# Point defects in crystals that contain tungsten: calculated substitution energy and distance to the site's neighbours

Using LDA within VASP, we calculated the substitution energy and distance to the site's neighbours of 11 point defects in crystals that contain tungsten. The results are collected in the table.

```
crystal  crystal structure                                                              defect  substitution energy (eV)  mean distance to neighbours (Å)
WMoS4                P-6m2                                          Sb-doped, cell of 24 atoms                      5.77                           2.5146
WS2               P6_3/mmc  As-doped, +3% biaxial strain in the (0001) plane, cell of 24 atoms                      1.93                           2.5300
W2Si3Ge             I4_1md                                          As-doped, cell of 24 atoms                      1.04                           2.6661
Al10WMo               P312                                          Zn-doped, cell of 36 atoms                      0.35                           2.7422
Ba3W2O9               R-3c                                          Sr-doped, cell of 28 atoms                      0.22                           2.8390
WSi2                I4/mmm                                          Al-doped, cell of 27 atoms                      0.20                           2.6259
WMoO6                 P4mm                                          Nb-doped, cell of 32 atoms                      0.03                           1.9643
WSe2                     –                                    V-doped, sheet, cell of 36 atoms                     −0.20                           2.4559
HfWN                  P31m                                           O-doped, cell of 27 atoms                     −0.29                           2.1500
WMoC2                P-3m1                                           S-doped, cell of 36 atoms                     −0.46                           2.3112
KWN2F               P4/mmm                                           O-doped, cell of 30 atoms                     −0.91                           1.8838
```

The highest substitution energy in the table, 5.77 eV, belongs to Sb-doped WMoS4, and the lowest, −0.91 eV, to O-doped KWN2F. With some exceptions, the crystals with a higher substitution energy also show a larger distance to the site's neighbours. A counterexample is given by Sb-doped WMoS4 and Sr-doped Ba3W2O9. With a substitution energy of 5.77 eV, Sb-doped WMoS4 exceeds Sr-doped Ba3W2O9 (0.22 eV) in this respect, but its distance to the site's neighbours, 2.5146 Å, is smaller than the 2.8390 Å found for Sr-doped Ba3W2O9. All defects are neutral, and their energies refer to the exchange of atoms with the pure elements.